# Results: volume per atom, density and band gap of crystals that contain nitrogen

This section reports the volume per atom, density and band gap of 17 crystals that contain nitrogen. The values were calculated with VASP, using LAK. The column of mean atomic mass is given for reference and follows from the formula alone.

```
crystal            volume per atom (Å³)  density (g/cm³)  mean atomic mass (u)  band gap (eV)
GaIn2BN4 (Pm)                    12.167            6.247                 45.78           1.16
TiTaCN (P4/mmm)                  10.606            9.975                 63.71           0.00
Zr2HfCN2 (P3m1)                  12.501            8.877                 66.83           0.00
Ge3N4 (P6_3/m)                   12.549            5.178                 39.13           2.77
InAlN2 (R3m)                     13.250            5.320                 42.45           1.49
Ga3AlN4 (P-43m)                  11.422            5.310                 36.52           3.05
K2CaIN (P4/mmm)                  30.703            2.804                 51.84           0.00
ScAlN2 (P3m1)                    12.639            3.283                 24.99           3.63
YAlIn2N4 (Cm)                    15.228            5.473                 50.19           1.29
YGaN2 (P-4m2)                    15.064            5.144                 46.66           1.06
ZnGeN2 (P3m1)                    12.075            5.708                 41.51           0.00
InAlN2 (P4/mmm)                  10.932            6.448                 42.45           1.92
WMo2N3 (C2/m)                    10.314           11.209                 69.63           0.00
Ti3TlN (Pm-3m)                   15.260            7.878                 72.40           0.00
NbN (I4_1md)                     11.427            7.768                 53.46           0.66
TaNbN2 (Imm2)                    11.253           11.136                 75.47           0.59
Ti6AlTlN2 (Fm-3m)                14.782            6.140                 54.66           0.00
```

In general, the band gap is smaller where the mean atomic mass is higher. A counterexample is YAlIn2N4, whose mean atomic mass (50.19 u) is higher than that of ZnGeN2 (41.51 u) but whose band gap (1.29 eV) is larger than the value for ZnGeN2 (0.00 eV). A further exception is found for TaNbN2 and TiTaCN: TaNbN2 has the higher mean atomic mass (75.47 u against 63.71 u), yet its band gap is larger than that of TiTaCN (0.59 eV against 0.00 eV). The mean band gap is 1.90 eV among the 6 crystals that contain aluminium and 0.57 eV among those that do not.